Crystals of space group R3 compared by volume per atom, density and formation energy

Here are 17 crystals of space group R3 with their volume per atom, density and formation energy. The values come from MACE-MPA-0+D3(BJ) calculations run in MACE.

| crystal | volume per atom (Å³) | density (g/cm³) | formation energy (eV/atom) |
|---|---|---|---|
| ZrCdAu6S6 | 23.22 | 8.06 | -0.26 |
| BSbN2 | 15.27 | 4.36 | -0.40 |
| Ga5InN6 | 12.01 | 6.31 | -0.52 |
| Ga5BN6 | 10.23 | 6.00 | -0.62 |
| BiSbI6 | 40.83 | 5.55 | -0.77 |
| NaLiTaNbS6 | 19.84 | 4.15 | -0.99 |
| Zr3Si3N8 | 11.56 | 4.82 | -1.17 |
| GaBi3O6 | 14.71 | 8.95 | -1.53 |
| MgZn3Si2Sn2O12 | 10.33 | 5.67 | -2.17 |
| LiNb2AgO6 | 11.78 | 5.59 | -2.29 |
| Al2GaInO6 | 9.78 | 5.68 | -2.56 |
| RbLiNb2O6 | 16.08 | 3.86 | -2.58 |
| Li4TaNb3O12 | 10.72 | 5.26 | -2.74 |
| Ca2TiSnO6 | 12.89 | 4.42 | -2.91 |
| La2TiBiO6 | 16.01 | 6.54 | -2.95 |
| Y3GaO6 | 13.30 | 5.40 | -3.28 |
| LaLuSc2O6 | 13.00 | 6.38 | -3.78 |

Of all the crystals listed, GaBi3O6 has the highest density and RbLiNb2O6 the lowest density: 8.95 g/cm³ and 3.86 g/cm³, respectively. As far as this table goes, the density doesn't follow the volume per atom in any consistent way. Density is the mean atomic mass divided by the volume per atom. With the mass in u and the volume in Å³, multiply by 1.6605 to get g/cm³. Split the table by whether the crystals contain bismuth: the 3 that do average 7.01 g/cm³ in density, the others 5.43 g/cm³. Compare RbLiNb2O6 (volume per atom 16.08 Å³, density 3.86 g/cm³) with La2TiBiO6 (volume per atom 16.01 Å³, density 6.54 g/cm³): close in the first, clearly apart in the second. One caveat: these calculations say nothing about whether every crystal here can be made, and some are purely hypothetical.